The table below gives the change in volume per atom and maximum atomic spin moment of 9 scandium-doped crystals that contain oxygen, as calculated with r2SCAN in VASP.

```
crystal    crystal structure                      defect  change in volume (%)  max. spin moment of an atom (μB)
ZrO2                P4_2/nmc  Sc-doped, cell of 24 atoms                -0.065                             0.079
ZrGeO4                I4_1/a  Sc-doped, cell of 24 atoms                 0.108                             0.084
Zr3GeO8                I-42m  Sc-doped, cell of 24 atoms                -0.007                             0.113
CaH2CClO3               C2/m  Sc-doped, cell of 32 atoms                -3.535                             0.154
HfO2                  P2_1/c  Sc-doped, cell of 24 atoms                 0.344                             0.172
SrHfO3                I4/mcm  Sc-doped, cell of 30 atoms                -1.767                             0.777
Mg2VO4                spinel  Sc-doped, cell of 28 atoms                 2.430                             0.968
Sr2HfCrO6              Fm-3m  Sc-doped, cell of 40 atoms                 2.493                             1.754
CrO2                P4_2/mnm  Sc-doped, cell of 24 atoms                 2.962                             2.278
```

Where the change in volume per atom is larger, the maximum atomic spin moment is mostly larger too. Against this tendency, Sc-doped ZrGeO4 has a larger change in volume per atom than Sc-doped SrHfO3 (0.108 % against -1.767 %) and still a smaller maximum atomic spin moment (0.084 μB against 0.777 μB). The largest change in volume per atom in the table is found for Sc-doped CrO2 (2.962 %), and the smallest for Sc-doped CaH2CClO3 (-3.535 %).